The following values of mean nearest-neighbour distance, formation energy and maximum zone-centre phonon frequency without LO shift were obtained from PET-OMat-S calculations in UPET for 15 crystals of space group P4mm.

| crystal | mean nearest-neighbour distance (Å) | formation energy (eV/atom) | max. phonon at Γ, no LO shift (cm⁻¹) |
|---|---|---|---|
| TiCuAgW | 2.6881 | 0.23 | 234 |
| YSc4AlN6 | 2.1627 | -1.70 | 753 |
| TiAlCoNi | 2.5276 | -0.52 | 363 |
| Li4Mn4As3P | 2.4726 | -0.53 | 396 |
| ScNbMnCo | 2.6437 | -0.16 | 302 |
| Ba2Pd4Si3P | 2.7014 | -0.67 | 343 |
| Gd2AlCo2As | 2.5956 | -0.61 | 326 |
| TiTaRhRu | 2.6656 | -0.56 | 277 |
| Co3PtSi4 | 2.3294 | -0.43 | 396 |
| CoNi2IrSi8 | 2.3452 | -0.42 | 391 |
| Mn3Rh3Sn2 | 2.6749 | -0.14 | 229 |
| Al3CuPtRh3 | 2.5771 | -0.85 | 372 |
| Nb3Mo3CN5 | 2.1752 | -0.59 | 631 |
| Ti3Ta3C4N2 | 2.1680 | -1.02 | 677 |
| CuRhMo2 | 2.6345 | 0.11 | 224 |

Of all crystals listed, TiCuAgW has the highest formation energy (0.23 eV/atom), while YSc4AlN6 has the lowest (-1.70 eV/atom). The formation energy broadly runs against the maximum zone-centre phonon frequency without LO shift: where the maximum zone-centre phonon frequency without LO shift is higher, the formation energy is mostly lower.

One exception concerns Co3PtSi4 and Gd2AlCo2As. The maximum zone-centre phonon frequency without LO shift is higher for Co3PtSi4 (396 cm⁻¹) than for Gd2AlCo2As (326 cm⁻¹), while the formation energy of Co3PtSi4, at -0.43 eV/atom, is higher than that of Gd2AlCo2As, at -0.61 eV/atom. The 3 crystals that contain nitrogen have a mean formation energy of -1.10 eV/atom, while the others have a mean of -0.38 eV/atom.